### Results for crystals that contain tin: density of states near the Fermi level, density and mean nearest-neighbour distance

Using SIESTA 5.4.2 at the vdW-DF-C09 level, the density of states near the Fermi level, density and mean nearest-neighbour distance were computed for 9 crystals that contain tin, and the table below reports them. While the other values are calculated, the mean atomic mass is simply obtained from the chemical formula.

| crystal | structure | DOS within 0.2 eV of the Fermi level (states/eV per atom) | density (g/cm³) | mean nearest-neighbour distance (Å) | mean atomic mass (u) |
|---|---|---|---|---|---|
| SnSb | rock salt | 0.440 | 6.9 | 3.072 | 120.2 |
| Ba3Al2Sn2 | Immm | 0.356 | 4.8 | 3.068 | 100.5 |
| ZrAg5Sn2 | Pmm2 | 0.440 | 9.5 | 2.932 | 108.5 |
| AuSn4 | Ccce | 0.433 | 8.7 | 2.891 | 134.4 |
| Ta3Sn | Pm-3n | 1.143 | 15.0 | 2.716 | 165.4 |
| Sn2SeS3 | P3m1 | 0.398 | 5.1 | 2.707 | 68.8 |
| Sn2TeS3 | P3m1 | 0.247 | 5.2 | 2.690 | 76.9 |
| MnHg2Sn2 | Fmmm | 0.389 | 10.4 | 2.610 | 138.7 |
| CoCuAuSn | P3m1 | 0.658 | 10.9 | 2.488 | 109.5 |

The highest density of states near the Fermi level in this set belongs to Ta3Sn (1.143 states/eV per atom), and the lowest density of states near the Fermi level belongs to Sn2TeS3 (0.247 states/eV per atom). For most pairs of crystals in the table, the one whose density is higher also has the higher density of states near the Fermi level. The tendency does not hold for MnHg2Sn2 and SnSb. Here the crystal with the higher density is MnHg2Sn2 (10.4 g/cm³ against 6.9 g/cm³), but the density of states near the Fermi level of MnHg2Sn2 (0.389 states/eV per atom) is lower than that of SnSb (0.440 states/eV per atom).